Calculations with PBEsol in the unnamed plane-wave code gave the maximum atomic spin moment and maximum gap near the Fermi level of the 14 point defects in crystals that contain silicon listed here.

| crystal | crystal structure | defect | max. spin moment of an atom (μB) | max. gap near the Fermi level (eV) |
|---|---|---|---|---|
| In2Si2O7 | Fd-3m | Ga-doped, cell of 44 atoms | 0.08 | 1.8 |
| In2SiGeO7 | Cm | Al-doped, cell of 44 atoms | 0.33 | 2.2 |
| SiGeN2O | P2_1 | Ga-doped, cell of 30 atoms | 0.14 | 3.5 |
| Si2CO6 | C2 | N-doped, cell of 54 atoms | 0.22 | 2.0 |
| MgZnSiO4 | Imma | B-doped, cell of 56 atoms | 0.08 | 2.9 |
| BaSi2 | Pnma | Fe-doped, cell of 48 atoms | 2.59 | 0.2 |
| ZnSiN2 | Pna2_1 | Sb-doped, cell of 32 atoms | 0.17 | 2.0 |
| MgSiO3 | C2/c | B-doped, cell of 40 atoms | 0.44 | 4.5 |
| SiO2 | I-42d | 25% Bi | 0.27 | 3.8 |
| ScInSi2O7 | C2 | Zn-doped, cell of 44 atoms | 0.11 | 3.7 |
| Mg2SiSnN4 | Pc | N vacancy (site 1 of 4), cell of 31 atoms | 0.06 | 1.2 |
| LuScSi2O7 | C2 | N-doped, cell of 33 atoms | 0.46 | 3.4 |
| Y2SiGeO7 | Cm | Si vacancy, cell of 54 atoms | 1.07 | 3.1 |
| YScSiO5 | C2 | Cl-doped, cell of 32 atoms | 0.22 | 4.2 |

Of all entries, the maximum atomic spin moment of Fe-doped BaSi2 was largest (2.59 μB), and that of the N vacancy in Mg2SiSnN4 was smallest (0.06 μB). The maximum atomic spin moment showed no clear dependence on maximum gap near the Fermi level across the table. Of the entries, 11 contain oxygen. Their mean maximum atomic spin moment was 0.31 μB, compared with 0.94 μB for the others.